## Germanium-doped crystals: maximum gap near the Fermi level and substitution energy

The table below lists the maximum gap near the Fermi level and substitution energy of 10 germanium-doped crystals. All values were calculated with PBE in VASP 6.6.1.

```
crystal    crystal structure                                                                defect  max. gap near the Fermi level (eV)  substitution energy (eV)
ZrHfSi2O8              I-4m2                                            Ge-doped, cell of 36 atoms                                4.64                       3.7
Si3N4                  Fd-3m                                            Ge-doped, cell of 28 atoms                                3.38                       2.1
Sc2AlGaO6                 R3                                            Ge-doped, cell of 40 atoms                                2.91                       2.3
Li3PS4                  Fmm2  Ge-doped, −0.75% biaxial strain in the (110) plane, cell of 32 atoms                                2.81                       1.2
ScAlGa2N4              P-42m                                            Ge-doped, cell of 32 atoms                                2.18                       3.7
Al2AsP                   R3m  Ge-doped, +1.2% biaxial strain in the (0001) plane, cell of 28 atoms                                1.16                       2.0
Si2PbC3                 Imm2                                            Ge-doped, cell of 30 atoms                                0.81                       1.3
Al2SbAs                P-4m2                                            Ge-doped, cell of 32 atoms                                0.66                       1.4
BiFeO3                   R3c                                            Ge-doped, cell of 30 atoms                                0.36                       0.6
RuSi                   P2_13                                            Ge-doped, cell of 32 atoms                                0.24                       0.8
```

When the crystals are compared in pairs, the one with the higher substitution energy usually also has the larger maximum gap near the Fermi level. An exception to this tendency is formed by Ge-doped ScAlGa2N4 and Ge-doped Si3N4. The substitution energy of Ge-doped ScAlGa2N4 is higher (3.7 eV against 2.1 eV), yet its maximum gap near the Fermi level (2.18 eV) is smaller than that of Ge-doped Si3N4 (3.38 eV). Neutral defects are assumed, and the defect energies are calculated for atoms exchanged with the pure elements.